Table of formation energy, Poisson's ratio and Debye temperature for crystals that contain nitrogen

I calculated the formation energy, Poisson's ratio and Debye temperature of 15 crystals that contain nitrogen with MACE-MPA-0, using MACE, and put the results in the table below.

```
crystal            formation energy (eV/atom)  Poisson's ratio  elastic Debye temperature (K)
Si2N2O (Cmc2_1)                         -1.74            0.206                            836
CrMo3N4 (P-3m1)                         -0.41            0.298                            741
Ti3MoN4 (Pmmm)                          -1.41            0.314                            686
Zr5CN4 (C2/m)                           -1.61            0.249                            660
TaMo2N3 (P-62m)                         -0.57            0.316                            599
ScInN2 (C2/m)                           -0.82            0.247                            581
Hf3VCN3 (I4mm)                          -1.45            0.252                            536
Zr2Hf3N5 (R-3m)                         -1.80            0.287                            501
NbCrN2 (P3m1)                           -0.63            0.357                            451
TiTa5N3 (Cm)                            -0.99            0.337                            393
ZrHfN (Pmn2_1)                          -1.28            0.289                            389
Hf3Al2MoN2 (P3m1)                       -0.86            0.279                            381
In5P3N2 (R3m)                            0.02            0.327                            286
Ga6Sb2P3N (P3m1)                        -0.15            0.358                            241
ZrHf2Sn3N8 (P1)                         -0.58            0.368                            237
```

The formation energy ranges from -1.80 eV/atom for Zr2Hf3N5 up to 0.02 eV/atom for In5P3N2. In general, the Poisson's ratio and the formation energy go up together here. Where the Poisson's ratio is higher, the formation energy tends to be higher too.

I'd point to Ti3MoN4 and ScInN2 as one exception. The Poisson's ratio is 0.314 for Ti3MoN4 and 0.247 for ScInN2, while the formation energy is -1.41 eV/atom for Ti3MoN4 and -0.82 eV/atom for ScInN2, so the formation energy of Ti3MoN4 is lower despite its higher Poisson's ratio. TiTa5N3 and CrMo3N4 break the trend as well. TiTa5N3 has the higher Poisson's ratio of the two (0.337 vs. 0.298), but its formation energy of -0.99 eV/atom is lower than the -0.41 eV/atom I get for CrMo3N4.